Density of states near the Fermi level and defect formation energy of point defects in crystals that contain aluminium

For 17 point defects in crystals that contain aluminium, the density of states near the Fermi level and defect formation energy were calculated at the PBE level using VASP. The results are collected in the following table.

```
crystal,crystal structure,defect,DOS within 0.4 eV of the Fermi level (states/eV per atom),defect formation energy (eV)
TaNbAl6,P4/mmm,"Nb vacancy, cell of 31 atoms",0.25,2.54
AlCu,WC type,"B interstitial, cell of 37 atoms",0.27,1.86
Al13Os4,C2/m,"Al vacancy (site 2 of 7), cell of 33 atoms",0.29,0.20
Al2Cu,I4/mcm,"N interstitial, cell of 25 atoms",0.32,-1.01
Al4CuIrRu2,Pmmm,"Al-on-Ir antisite, cell of 32 atoms",0.32,1.96
Al4Ni2AgRu,R-3m,"Ni vacancy, cell of 31 atoms",0.32,1.29
TiAl6W,P4/mmm,"C interstitial, cell of 33 atoms",0.34,1.23
Al2Pd3,I4/mmm,"Pd vacancy (14-fold site), cell of 24 atoms",0.35,0.36
Al5AuW2,P4/mmm,"Al-on-W antisite (next to 8 Al and 4 Au), cell of 32 atoms",0.40,0.13
Ti2AlN,P6_3/mmc,"H interstitial, cell of 33 atoms",0.44,0.12
Al2Mo,P4/mmm,"Mo vacancy, cell of 35 atoms",0.49,1.72
Al5NiPt2Ru2,P4mm,"Al vacancy (next to 6 Al, 4 Pt and 4 Ru), cell of 39 atoms",0.50,2.99
Li2LaAl,Heusler,"La-on-Al antisite, cell of 32 atoms",0.51,2.44
AlNi,R-3m,"Ni-on-Al antisite, cell of 32 atoms",0.57,-0.48
Zr3AlN,Cmcm,"Al-on-Zr antisite (15-fold site), cell of 30 atoms",0.60,1.88
TaNb2AlW4,P4/mmm,"W-on-Al antisite, cell of 32 atoms",0.82,-1.04
AlFe,CsCl type,"Fe vacancy, cell of 31 atoms",1.05,0.75
```

Plotting the density of states near the Fermi level against the defect formation energy for these entries gives no recognizable trend. Reading down the density of states near the Fermi level column, the highest value is that of the Fe vacancy in AlFe, 1.05 states/eV per atom, and the lowest value is that of the Nb vacancy in TaNbAl6, 0.25 states/eV per atom.

The defects are neutral, and their energies refer to atoms exchanged with the pure elements.